### Computed minimum direct gaps for a set of crystals that contain phosphorus

The table below collects the calculated minimum direct gaps of 7 crystals that contain phosphorus, obtained with RPBE in SIESTA. The structures used here had been relaxed beforehand with PBEsol. The mean atomic mass in the table is not a result of the calculations but follows from the formula.

| crystal | structure | mean atomic mass (u) | minimum direct gap (eV) |
|---|---|---|---|
| ScPO4 | I4_1/amd | 23.3 | 4.8 |
| AlGa2P3 | I-4m2 | 43.2 | 1.9 |
| AlGa5P6 | Pm | 46.8 | 1.7 |
| Al6Sb3As2P | Pm | 59.0 | 0.7 |
| Ga3As2P | P6_3mc | 65.0 | 1.0 |
| AlIn2AsP2 | P3m1 | 65.6 | 1.0 |
| PtP2 | Pa-3 | 85.7 | 1.6 |

The minimum direct gap ranges from 0.7 eV for Al6Sb3As2P to 4.8 eV for ScPO4. As a rule, the mean atomic mass tends to be lower where the minimum direct gap is larger. For PtP2, the minimum direct gap of 1.6 eV exceeds the 0.7 eV of Al6Sb3As2P, yet its mean atomic mass is higher, 85.7 u against 59.0 u, contrary to the trend. For the 3 crystals that contain arsenic, the minimum direct gap averages 0.9 eV, whereas the other crystals average 2.5 eV.